For 6 point defects in crystals that contain oxygen, the maximum atomic spin moment and change in volume per atom were calculated with HSE06, using the unnamed plane-wave code. The results are collected in the table that follows.

| crystal | crystal structure | defect | max. spin moment of an atom (μB) | change in volume (%) |
|---|---|---|---|---|
| AlCuO2 | P6_3/mmc | Pd-doped, cell of 32 atoms | 0.4 | 0.6 |
| V2O5 | C2/c | 10% N | 0.8 | 1.4 |
| GeO2 | P4_12_12 | H-doped, cell of 24 atoms | 0.1 | 4.3 |
| SiO2 | I-42d | 6.25% Li | 0.6 | 2.5 |
| SrSiO3 | C2/c | Sb-doped, cell of 30 atoms | 0.3 | 2.5 |
| Y2O3 | Ia-3 | H-doped, cell of 40 atoms | 0.1 | 0.2 |

Knowing the maximum atomic spin moment of one of these crystals says little about its change in volume per atom.